# Table of lattice parameter b and mean nearest-neighbour distance for crystals of space group Cm that contain germanium

We calculated the lattice parameter b and mean nearest-neighbour distance of 6 crystals of space group Cm that contain germanium with Tersoff. The calculations were run in LAMMPS 22 Jul 2025, and the results are collected in the table below.

```
crystal   b (Å)  mean nearest-neighbour distance (Å)
Si3Ge    3.8831                               2.3632
Si2Ge    3.8940                               2.3709
Si5Ge7   3.9369                               2.3939
Si3Ge5   3.9428                               2.3977
SiGe3    3.9598                               2.4051
SiGe11   3.9867                               2.4324
```

Among these crystals the lattice parameter b is largest for SiGe11 and smallest for Si3Ge, with values of 3.9867 Å and 3.8831 Å. In this table the order of the crystals by the mean nearest-neighbour distance is exactly their order by the lattice parameter b.